For 8 point defects in crystals that contain aluminium, the maximum atomic spin moment and gap between filled and empty levels were calculated in VASP 6.6.1 at the HSE06 level and are listed below. Relaxation of the crystal structures had been carried out with r2SCAN beforehand.

```
crystal	crystal structure	defect	max. spin moment of an atom (μB)	gap between filled and empty levels (eV)
CaTaAlO5	C2/c	Cd-doped, cell of 32 atoms	0.31	0.65
Al2O3	Pbcn	Zr-doped, cell of 40 atoms	0.72	1.71
ZnAlInO4	Imma	Cd-doped, cell of 28 atoms	0.13	0.00
Al5As2P3	I-4m2	Al-on-P antisite (site 1 of 2), cell of 50 atoms	0.17	0.78
ScAl2Ga3N6	Cm	8.33% C	0.38	1.79
ScAlN2	Cm	Ti-doped, cell of 24 atoms	0.71	1.52
Al2In3P5	R3m	Sn-doped, cell of 30 atoms	0.16	0.00
AlGaIn2N4	I-4	12.5% Cd	0.18	0.00
```

Maximum atomic spin moment and gap between filled and empty levels tend to rise together here, with some exceptions. Against the tendency, Cd-doped CaTaAlO5 shows a larger maximum atomic spin moment than the Al-on-P antisite in Al5As2P3 (0.31 μB vs. 0.17 μB), while its gap between filled and empty levels is smaller (0.65 eV vs. 0.78 eV). Of the crystals in the table, 3 contain indium. Their mean gap between filled and empty levels is 0.00 eV, compared with 1.29 eV for the remainder.